Listed: mean nearest-neighbour distance and band gap of 17 crystals of space group Cm that contain selenium, computed with PBEsol in VASP. Mean atomic masses are taken from the formulas, not from the calculations. Calculations like these leave open whether all of the crystals can be made. Some of them are only known on paper.

```
crystal,mean atomic mass (u),mean nearest-neighbour distance (Å),band gap (eV)
Pb2TeSe,155.24,3.099,0.43
Cs6ZnSnSe6,103.96,2.903,1.49
GeSn3TeSe3,99.16,2.820,0.00
Hg6Te5Se,160.04,2.756,0.00
MnZnTeSe,81.72,2.676,0.00
MgCd2HgSe4,95.70,2.606,0.52
ZnCdHg4Se6,121.16,2.564,0.00
PtSn3Se7S,94.67,2.555,0.24
Cd2Hg6SeS7,108.23,2.548,0.00
Na2ZnSnSe3S,62.38,2.545,0.23
HfPt2TeSe5,121.23,2.543,0.00
Cu6Te5Se,91.52,2.494,0.00
Zn3Cd5Se4S4,75.14,2.474,0.68
ZnGaAuSe3,94.83,2.439,0.00
Mg2ZnCdSeS3,50.19,2.407,1.98
Cd2Cu2SeS3,65.88,2.325,0.00
Be3Cd3SeS5,50.29,2.213,1.81
```

The mean nearest-neighbour distance ranges from 2.213 Å for Be3Cd3SeS5 to 3.099 Å for Pb2TeSe. Where the mean atomic mass is higher, the mean nearest-neighbour distance is usually larger as well. Compare HfPt2TeSe5 (mean atomic mass 121.23 u, mean nearest-neighbour distance 2.543 Å) with MnZnTeSe (mean atomic mass 81.72 u, mean nearest-neighbour distance 2.676 Å). HfPt2TeSe5 has the higher mean atomic mass, yet the smaller mean nearest-neighbour distance.